For 12 crystals that contain copper, the net spin moments per atom were calculated with r2SCAN+rVV10, using VASP, and are given below. The geometries used here came from an earlier relaxation with PBEsol. The mean atomic mass in the table was not a result of the calculations but followed from the formula.

```json
[
  {"crystal": "CoNiCu", "structure": "C2", "net moment per atom (μB)": 0.83, "mean atomic mass (u)": 60.39},
  {"crystal": "AlCoCuAg", "structure": "I-4m2", "net moment per atom (μB)": 0.00, "mean atomic mass (u)": 64.33},
  {"crystal": "CrCu5", "structure": "Cmmm", "net moment per atom (μB)": 0.67, "mean atomic mass (u)": 61.62},
  {"crystal": "V2MnCuS7", "structure": "C2", "net moment per atom (μB)": 0.37, "mean atomic mass (u)": 40.44},
  {"crystal": "CoCu", "structure": "Cmmm", "net moment per atom (μB)": 0.89, "mean atomic mass (u)": 61.24},
  {"crystal": "La2CoCuSb4", "structure": "P-4m2", "net moment per atom (μB)": 0.24, "mean atomic mass (u)": 110.92},
  {"crystal": "CoCuPt", "structure": "half-Heusler", "net moment per atom (μB)": 0.83, "mean atomic mass (u)": 105.85},
  {"crystal": "Ti3Co2Cu2", "structure": "I4/mmm", "net moment per atom (μB)": 0.21, "mean atomic mass (u)": 55.51},
  {"crystal": "Hf2CdCuO6", "structure": "R3", "net moment per atom (μB)": 0.10, "mean atomic mass (u)": 62.89},
  {"crystal": "CrCuTe2", "structure": "P-4m2", "net moment per atom (μB)": 0.75, "mean atomic mass (u)": 92.69},
  {"crystal": "CdCuSn2O6", "structure": "R3", "net moment per atom (μB)": 0.10, "mean atomic mass (u)": 50.94},
  {"crystal": "Co3Cu5", "structure": "Im-3m", "net moment per atom (μB)": 0.70, "mean atomic mass (u)": 61.82}
]
```

The net spin moment per atom and the mean atomic mass appeared unrelated across the table. No crystal in the table had a net spin moment per atom above that of CoCu, which was 0.89 μB, or below that of AlCoCuAg, which was 0.00 μB.